This memo covers 9 crystals that contain selenium. For each, band gap and maximum zone-centre phonon frequency without LO shift were calculated with PBE, using the unnamed plane-wave code.

```
crystal      structure  band gap (eV)  max. phonon at Γ, no LO shift (cm⁻¹)
Mg2ZnSe2S        I-4m2           2.05                                 327.3
Zn3CdSeS3           Cm           1.45                                 305.8
Zr3TiSe8          Amm2           0.52                                 290.8
Na3SbSe4         I-43m           0.98                                 240.5
BaNaAgSnSe4         C2           0.68                                 220.7
ZnSn2Te2Se        P3m1           0.24                                 173.2
SnPb4Te2Se3         Cm           0.41                                 138.5
HgPb2Te2Se       P-3m1           0.00                                 119.7
HgPb2TeSe2        Immm           0.00                                 109.8
```

The maximum zone-centre phonon frequency without LO shift ranges from 109.8 cm⁻¹ for HgPb2TeSe2 to 327.3 cm⁻¹ for Mg2ZnSe2S. Sorting by band gap roughly sorts by maximum zone-centre phonon frequency without LO shift too. A larger band gap mostly means a higher maximum zone-centre phonon frequency without LO shift. Compare Na3SbSe4 and Zr3TiSe8. Band gap: 0.98 eV and 0.52 eV. Maximum zone-centre phonon frequency without LO shift: 240.5 cm⁻¹ and 290.8 cm⁻¹. So Na3SbSe4 has the larger band gap but the lower maximum zone-centre phonon frequency without LO shift. The 4 crystals that contain tellurium have a mean maximum zone-centre phonon frequency without LO shift of 135.3 cm⁻¹. The others average 277.0 cm⁻¹.